I calculated mean nearest-neighbour distance, formation energy and minimum optical phonon frequency for 6 crystals of space group P4mm that contain sulfur with rev-vdW-DF2, using VASP. The results are collected in the table below. Unlike the other values, the mean atomic mass follows from the formula alone.

\begin{tabular}{lrrrr}
\hline
crystal & mean atomic mass (u) & mean nearest-neighbour distance (Å) & formation energy (eV/atom) & min. optical phonon at Γ (cm⁻¹) \\
\hline
BeSnS2 & 48 & 2.38 & -0.3671 & -164.35 \\
ZnSnS2 & 62 & 2.51 & -0.4009 & 63.02 \\
Hf2Si2SeS & 87 & 2.64 & -1.1427 & 96.42 \\
Fe2SeS & 56 & 2.19 & -0.4566 & 185.50 \\
GeSnS2 & 64 & 2.62 & -0.3225 & -66.48 \\
MgSnS2 & 52 & 2.55 & -0.8037 & 68.09 \\
\hline
\end{tabular}

- In most cases a higher minimum optical phonon frequency goes along with a lower formation energy.
- This does not hold for Fe2SeS and Hf2Si2SeS. Although Fe2SeS has the higher minimum optical phonon frequency (185.50 cm⁻¹ against 96.42 cm⁻¹), its formation energy of -0.4566 eV/atom is higher than that of Hf2Si2SeS, -1.1427 eV/atom.
- Of all the crystals, Fe2SeS has the highest minimum optical phonon frequency, at 185.50 cm⁻¹, and BeSnS2 has the lowest, at -164.35 cm⁻¹.

Where the phonon table shows a negative frequency, the mode is in fact imaginary. This tells me the structure cannot remain stable in this form.